This table holds the density and mean nearest-neighbour distance that I calculated for 11 crystals of space group I4/mmm. The calculations were done with PBEsol in VASP.

| crystal | density (g/cm³) | mean nearest-neighbour distance (Å) |
|---|---|---|
| K2CrF4 | 3.0 | 2.1824 |
| Rb4PdPtCl8 | 3.5 | 2.5931 |
| Ca4CBr4 | 3.8 | 2.7677 |
| Al6CoNi2 | 4.2 | 2.4269 |
| Ba2ZrTe4 | 5.6 | 2.9640 |
| V7Cu | 6.8 | 2.5174 |
| GdNi2Si2 | 7.5 | 2.4371 |
| GdAg2Si2 | 7.9 | 2.5635 |
| LaCd4 | 7.9 | 2.9056 |
| PrFe2Ge2 | 8.3 | 2.4768 |
| PdIr2 | 19.1 | 2.6669 |

The largest mean nearest-neighbour distance in the table belongs to Ba2ZrTe4 (2.9640 Å), the smallest to K2CrF4 (2.1824 Å). No clear connection between the mean nearest-neighbour distance and the density shows up in these results.